Below are the ionisation energy, band gap and electron affinity of 14 films with (110) faces, all calculated with HSE06@PBE using GPAW 26.7.0. I took the structures from an earlier relaxation with PBE.

| crystal | crystal structure | film | ionisation energy (eV) | band gap (eV) | electron affinity (eV) |
|---|---|---|---|---|---|
| TaAlO4(110) | C2/m | 3.6 Å | 8.6 | 5.98 | 2.58 |
| BaSe(110) | rock salt | 18.9 Å | 4.5 | 2.47 | 2.03 |
| InAs(110) | – | 13 Å, As at the surface | 5.2 | 0.90 | 4.29 |
| Na2S(110) | antifluorite | 9.3 Å | 5.3 | 3.19 | 2.12 |
| MgHfN2(110) | I-42d | 8.6 Å | 4.7 | 2.37 | 2.34 |
| BP(110) | zinc blende | 8.0 Å | 6.1 | 1.42 | 4.71 |
| SiSn(110) | zinc blende | 4.3 Å, H-capped | 5.4 | 2.57 | 2.80 |
| NaAlAsI(110) | Fmmm | 5.9 Å | 4.9 | 1.39 | 3.48 |
| RbAu(110) | CsCl type | 14.8 Å | 3.7 | 0.97 | 2.76 |
| SnS2(110) | I-42d | 15.2 Å | 7.4 | 2.49 | 4.87 |
| Ge2N2O(110) | Imm2 | 8.8 Å | 7.7 | 2.90 | 4.82 |
| Zn2TeSe(110) | – | 9 Å, Se at the surface | 5.9 | 2.07 | 3.87 |
| RbNaICl(110) | P4mm | 6.5 Å | 6.6 | 4.98 | 1.64 |
| BN(110) | zinc blende | 12.8 Å | 7.6 | 3.99 | 3.60 |

Crystals with a larger band gap mostly have a higher ionisation energy as well. Against this trend, BaSe(110) has an ionisation energy of 4.5 eV, which is lower than the 5.2 eV of InAs(110), although its band gap of 2.47 eV is larger than the 0.90 eV of InAs(110). The band gap is largest for TaAlO4(110) (5.98 eV) and smallest for InAs(110) (0.90 eV).